# Crystals that contain lead: band gaps

For 14 crystals that contain lead, the band gaps were calculated with LDA (VWN), using FLEUR MaX-R8.1, and are given in the following table. All calculations use structures relaxed beforehand with rVV10. Unlike the other columns, the mean atomic mass is obtained from the formula and not from calculation.

```
crystal            mean atomic mass (u)  band gap (eV)
PbS2 (R-3m)                        90.4          0.000
Ge2Pb3 (R-3m)                     153.4          0.000
PbSe (C2/m)                       143.1          0.000
CdPbS2 (P4/mmm)                    95.9          0.000
HgPbTe2 (P3m1)                    165.7          0.220
HgPbSe2 (P3m1)                    141.4          0.232
GePbSe2 (R3m)                     109.4          0.293
PbAs2Te2S2 (R-3m)                  96.6          0.316
Pb2SeS (P4/nmm)                   131.4          0.343
YPbSbI2 (P-6m2)                   134.3          0.451
Sc2PbTe4 (R-3m)                   115.4          0.558
Pb3I5Br (P3m1)                    148.4          1.956
PbBr2 (CdI2 type)                 122.3          2.161
PbBr2 (R-3m)                      122.3          2.274
```

The 3 crystals that contain bromine have a mean band gap of 2.130 eV. For the remaining crystals the mean is 0.219 eV. A relation between the mean atomic mass and the band gap is not apparent from these data.